# Computed minimum direct gaps for crystals that contain indium

For 12 crystals that contain indium I ran HSEsol calculations in VASP to get the minimum direct gaps. The values are in the table. The structures are not relaxed at this level. I took them from an r2SCAN relaxation done beforehand. The mean atomic mass is not a result of the calculations. It follows from the formula.

```
crystal,structure,mean atomic mass (u),minimum direct gap (eV)
GaIn2As3,P3m1,87.35,0.3
AlGa3In2Sb6,P3m1,99.70,0.3
Sc5InN6,P2/m,35.30,1.5
Sc2InN3,I4/mmm,41.13,1.6
VInO4,Cmmm,38.29,2.0
Al3In2P5,R3m,46.55,2.3
In2BiSe4,P4/nnc,107.79,2.4
Sc3AlInN5,Cm,34.67,2.6
ScAl2Ga2InN6,Cm,36.44,3.3
LaYIn2O6,P4/mmm,55.35,4.1
ScInO3,R-3,41.55,4.9
YTaNbInO8,P2,50.46,5.0
```

The mean atomic mass does not follow the minimum direct gap in any obvious way here. Mean minimum direct gap: 4.0 eV over the 4 crystals that contain oxygen, 1.8 eV over all others.